### Lattice parameter a and density computed for a set of crystals of space group Aem2 that contain tellurium

Computed values of the lattice parameter a and density are given for 18 crystals of space group Aem2 that contain tellurium. We used r2SCAN within VASP. The calculations do not produce the mean atomic mass. We obtain it from the formula of each crystal.

| crystal | a (Å) | density (g/cm³) | mean atomic mass (u) |
|---|---|---|---|
| CdCu2SnTeSe3 | 8.440 | 5.8 | 90 |
| ZnCuAgSnTe4 | 8.849 | 5.9 | 108 |
| Ag2HgGeTe3Se | 8.838 | 6.4 | 119 |
| Cu2HgSnTe4 | 8.831 | 6.6 | 120 |
| ZnCu2GeTe4 | 8.521 | 5.9 | 97 |
| TiZnCu2Te4 | 8.520 | 5.6 | 94 |
| ZnCu2SiTe4 | 8.438 | 5.7 | 91 |
| CdCu2SiTe4 | 8.637 | 5.7 | 97 |
| Al2CuAgTe4 | 8.709 | 5.2 | 92 |
| Cu2HgGeTe4 | 8.663 | 6.5 | 114 |
| Zn2AlCuTe4 | 8.590 | 5.4 | 91 |
| ZnCu2PbTe4 | 8.870 | 6.4 | 114 |
| La2TeSO2 | 6.174 | 6.0 | 78 |
| Cu2HgSiTe4 | 8.636 | 6.4 | 108 |
| MgAg2SnTe4 | 9.164 | 5.4 | 109 |
| In2HgTe4 | 8.992 | 6.1 | 134 |
| MgZnCdHgTe4 | 9.087 | 5.7 | 114 |
| CdAg2SiTe4 | 8.911 | 5.6 | 108 |

In most cases, the crystals with a higher mean atomic mass also have a larger lattice parameter a. The trend does not hold for Cu2HgSnTe4 and MgAg2SnTe4. Cu2HgSnTe4 has a mean atomic mass of 120 u, which is higher than the 109 u of MgAg2SnTe4. Its lattice parameter a of 8.831 Å is still smaller than the 9.164 Å of MgAg2SnTe4. Cu2HgGeTe4 and ZnCuAgSnTe4 form one more exception. The higher mean atomic mass belongs to Cu2HgGeTe4 (114 u, compared with 108 u for ZnCuAgSnTe4). The lattice parameter a of Cu2HgGeTe4, at 8.663 Å, is smaller than the 8.849 Å found for ZnCuAgSnTe4. Along the series Cu2HgSiTe4 8.636 Å, Cu2HgGeTe4 8.663 Å, Cu2HgSnTe4 8.831 Å, one element moves down its group. The lattice parameter a rises at each step.